## Calculated elastic constant C33, density, elastic constant C44 and bulk modulus of crystals of two elements

Listed below are the elastic constant C33, density, elastic constant C44 and bulk modulus of 8 crystals of two elements, as obtained from calculations at the PET-MAD-S 1.6 level with UPET 0.3.1.

```
crystal,C33 (GPa),density (g/cm³),C44 (GPa),bulk modulus (GPa)
NbN (I4_1md),542.29,8.133,194.8,297.81
TaPd8 (I4/mmm),222.98,12.586,80.8,168.05
TaV6 (I4/mmm),206.15,8.112,16.4,137.19
SiGe (R3),113.65,4.306,54.4,70.08
Ge11Sn (P3m1),129.83,5.278,28.7,56.80
LiAs (P4/mmm),87.11,4.228,4.9,54.93
SnP (P-3m1),50.58,4.875,24.8,40.30
RbN3 (P4/mmm),70.07,2.695,3.0,19.90
```

Of all entries, TaPd8 has the highest density and RbN3 the lowest density, at 12.586 g/cm³ and 2.695 g/cm³ respectively. On the whole, a higher bulk modulus is accompanied by a higher density. An exception is NbN. Its bulk modulus (297.81 GPa) is higher than that of TaPd8 (168.05 GPa), yet its density, 8.133 g/cm³, is lower than the 12.586 g/cm³ of TaPd8.